# Minimum direct gaps across crystals that contain oxygen

For 7 crystals that contain oxygen, I ran optB88-vdW calculations in VASP 6.6.1 and collected the minimum direct gaps in the table below. The crystal structures were relaxed with r2SCAN beforehand, and these calculations use those geometries. The mean atomic mass is not a calculated result. It follows directly from the chemical formula.

```
crystal,structure,minimum direct gap (eV),mean atomic mass (u)
TiSiO4,P321,3.694,23.3
V2O5,Pmmn,2.082,26.0
Nb2O5,Pmmn,2.945,38.0
GeSn3O8,C2/m,1.108,46.4
K3NaW2O6,P-3,2.095,50.3
TaInO4,P2/c,3.882,60.0
Ta2O5,Pmmn,3.025,63.1
```

Sorting by mean atomic mass does not put the minimum direct gap in any recognizable order. The minimum direct gap rises steadily down the group in V2O5 2.082 eV, Nb2O5 2.945 eV, Ta2O5 3.025 eV.